Below are 8 crystals of space group P-6m2 with their density, formation energy and volume per atom. The values were calculated with r2SCAN, using VASP.

```
crystal    density (g/cm³)  formation energy (eV/atom)  volume per atom (Å³)
IrRu7                13.69                     −0.0192                 13.64
HfTa3                15.55                      0.3056                 19.26
ZrAlInC               6.06                     −0.3501                 16.79
HfMo2N3              10.76                     −0.8234                 10.61
Y4P2O3                4.69                     −2.7029                 18.33
RbZnCO3F              4.09                     −1.8027                 13.32
Os7Re                22.32                     −0.0528                 14.11
La2TiS2N2             5.20                     −1.4722                 19.07
```

The volume per atom is largest for HfTa3 (19.26 Å³) and smallest for HfMo2N3 (10.61 Å³). For this set, the volume per atom and the formation energy appear unrelated. The volume per atom of HfTa3 is 19.26 Å³, that of La2TiS2N2 19.07 Å³, almost equal. Their formation energies differ clearly, 0.3056 eV/atom against −1.4722 eV/atom. Calculations of this kind do not show whether all of these crystals can be made, and some of them exist only on paper.